**Overview of minimum optical phonon frequency, formation energy and maximum zone-centre phonon frequency without LO shift for crystals of space group Imm2**

For 20 crystals of space group Imm2 we calculated the minimum optical phonon frequency, formation energy and maximum zone-centre phonon frequency without LO shift with MACE-MPA-0 in MACE, and the results are in the table below.

| crystal | min. optical phonon at Γ (cm⁻¹) | formation energy (eV/atom) | max. phonon at Γ, no LO shift (cm⁻¹) |
|---|---|---|---|
| ZrSi2GeO8 | −206 | −2.5697 | 887 |
| NaInCuS3 | −164 | −0.3983 | 310 |
| SiGeSn2Se8 | −114 | −0.0653 | 259 |
| LuGaO3 | −111 | −2.8221 | 723 |
| Hf2Ti2MoN5 | −84 | −1.4848 | 497 |
| ZrSi4SnC4 | −68 | 0.0150 | 752 |
| CdSn2TeSe2 | −49 | −0.3947 | 128 |
| Mg2Zn2CdSe5 | 39 | −0.9101 | 300 |
| Al7CoW4 | 45 | −0.0393 | 331 |
| AlGa4Sb5 | 46 | −0.1652 | 284 |
| NbPtSe2S2 | 49 | −0.5778 | 352 |
| TaSi2SnC2 | 53 | 0.2554 | 665 |
| Ga2InAs3 | 60 | −0.3004 | 243 |
| TiAl2Ni2W | 68 | −0.3978 | 505 |
| Al2WB2 | 86 | 0.0544 | 707 |
| YHfFe2Co2 | 103 | −0.2142 | 262 |
| Al2CoCu2 | 110 | −0.1399 | 321 |
| YScInN3 | 118 | −1.1060 | 508 |
| AlCuAg | 124 | −0.1037 | 230 |
| TiTaN2 | 138 | −1.2828 | 572 |

TaSi2SnC2 comes out with the highest formation energy, at 0.2554 eV/atom, while LuGaO3 has the lowest formation energy, at −2.8221 eV/atom. We see no clear connection between the formation energy and the minimum optical phonon frequency here. NaInCuS3 and TiAl2Ni2W are a good example that a similar formation energy does not mean a similar minimum optical phonon frequency: −0.3983 eV/atom and −0.3978 eV/atom, but −164 cm⁻¹ and 68 cm⁻¹. The mean formation energy is −1.2912 eV/atom for the 3 crystals that contain nitrogen and −0.5161 eV/atom for all other crystals in the table. If you see a negative frequency in the phonon table, that is an imaginary mode, and it means the structure is not stable in the form given here.